Volume per atom, density and elastic constant C11 of crystals of three elements, calculated values

Using the unnamed code at the r2SCAN level, I obtained the volume per atom, density and elastic constant C11 of 20 crystals of three elements, as listed below.

| crystal | volume per atom (Å³) | density (g/cm³) | C11 (GPa) |
|---|---|---|---|
| LiIr2Si (Heusler) | 12.00 | 14.508 | 480.28 |
| ThOs2Ge2 (I4/mmm) | 18.39 | 13.685 | 277.43 |
| HgReO3 (cubic perovskite) | 11.99 | 12.048 | 367.43 |
| TaNbMo2 (Heusler) | 16.65 | 11.610 | 398.92 |
| AlNi2W (Heusler) | 12.60 | 10.816 | 256.07 |
| Pb4TeSe3 (R3m) | 31.43 | 7.881 | 68.22 |
| AlNiCu2 (F-43m) | 11.65 | 7.580 | 175.58 |
| V6CoRh (Pm-3) | 12.86 | 7.546 | 437.10 |
| InAuTe2 (I-42d) | 33.36 | 7.055 | 61.80 |
| CdHg4S5 (I-4m2) | 25.91 | 6.891 | 85.18 |
| GaInTe3 (R32) | 30.35 | 6.207 | 72.35 |
| LaAgO2 (R-3m) | 19.44 | 5.954 | 150.65 |
| VAgO3 (Fd-3m) | 11.99 | 5.729 | 206.99 |
| AlGaO3 (cubic perovskite) | 9.51 | 5.054 | 293.92 |
| SrNiF6 (R-3m) | 12.07 | 4.476 | 94.81 |
| In2ICl (P4/mmm) | 38.35 | 4.244 | 25.30 |
| NaMgSb (P4/nmm) | 27.42 | 3.412 | 68.84 |
| MgSiN2 (P3m1) | 10.81 | 3.087 | 318.27 |
| Li8SnO6 (P6_3cm) | 9.82 | 3.046 | 132.53 |
| BaMnF6 (Fm-3m) | 21.12 | 3.010 | 113.82 |

The elastic constant C11 is highest for LiIr2Si, with 480.28 GPa, and lowest for In2ICl, with 25.30 GPa. In most cases, the crystal with the larger volume per atom has the lower elastic constant C11. I note an exception in TaNbMo2 and Li8SnO6: TaNbMo2 has the larger volume per atom (16.65 Å³, against 9.82 Å³ for Li8SnO6), while its elastic constant C11 of 398.92 GPa is higher than the 132.53 GPa of Li8SnO6.